### Calculated minimum direct gaps of crystals that contain oxygen

For 14 crystals that contain oxygen, the minimum direct gaps were calculated with LMBJ using VASP, and the results are collected in the following table. All calculations start from structures relaxed earlier with r2SCAN. Unlike the other columns, the mean atomic mass is not calculated but follows directly from the formula.

| crystal | structure | mean atomic mass (u) | minimum direct gap (eV) |
|---|---|---|---|
| BeO | wurtzite | 13 | 9.850 |
| MgAl2O4 | spinel | 20 | 7.713 |
| Al2O3 | C2/m | 20 | 7.055 |
| Sc2O3 | C2/m | 28 | 5.291 |
| MgZn3O4 | R-3m | 36 | 3.680 |
| BaHfP2O8 | P-3m1 | 42 | 6.572 |
| Zr3HfO8 | R-3m | 48 | 5.148 |
| MgCd3O4 | P-4m2 | 53 | 2.092 |
| In2O3 | C2/m | 56 | 3.200 |
| BaO2 | I4/mmm | 56 | 4.214 |
| SrCd2O3 | Immm | 60 | 2.458 |
| CdO | wurtzite | 64 | 1.768 |
| BaO | P6_3/mmc | 77 | 4.145 |
| MgHg3O4 | P-4m2 | 86 | 0.216 |

In most cases, a crystal with a larger minimum direct gap has a lower mean atomic mass. Compared with MgCd3O4, BaO has the larger minimum direct gap (4.145 eV against 2.092 eV). Even so, its mean atomic mass is higher: 77 u against 53 u. Another counterexample is provided by Zr3HfO8 and MgZn3O4. With 5.148 eV, Zr3HfO8 has a larger minimum direct gap than MgZn3O4, which has 3.680 eV, but the mean atomic mass of Zr3HfO8, 48 u, is higher than that of MgZn3O4, 36 u.